**Computed elastic constant C11, density and elastic constant C12 of selected crystals of space group R-3m**

Listed below are the elastic constant C11, density and elastic constant C12 of 8 crystals of space group R-3m. All values were calculated at the MACE-MPA-0 level, with MACE 0.3.16 used throughout.

| crystal | C11 (GPa) | density (g/cm³) | C12 (GPa) |
|---|---|---|---|
| NbW4 | 512.6 | 16.7 | 249.93 |
| InCo4Ni2Sb | 279.9 | 9.5 | 136.60 |
| Fe3Pd2 | 243.1 | 9.2 | 110.41 |
| MnFeCo3Ni3 | 327.7 | 8.5 | 122.62 |
| InAg3O2 | 30.4 | 6.6 | 27.25 |
| Y4AlN5 | 291.0 | 5.6 | 125.50 |
| Sc5PN4 | 312.4 | 4.1 | 75.41 |
| NaLi6BiO6 | 133.5 | 4.0 | 69.98 |

Where the elastic constant C12 is higher, the density is mostly higher too. A departure from this tendency is seen for Y4AlN5 and Fe3Pd2. Although the elastic constant C12 of Y4AlN5 (125.50 GPa) is higher than that of Fe3Pd2 (110.41 GPa), its density is lower, at 5.6 g/cm³ against 9.2 g/cm³.

For Sc5PN4 relative to InAg3O2, too, the tendency is not observed. With 75.41 GPa against 27.25 GPa, the elastic constant C12 of Sc5PN4 is higher, whereas its density of 4.1 g/cm³ is lower than the value of 6.6 g/cm³ found for InAg3O2. Of all entries, NbW4 has the highest density and NaLi6BiO6 the lowest, with 16.7 g/cm³ and 4.0 g/cm³ respectively.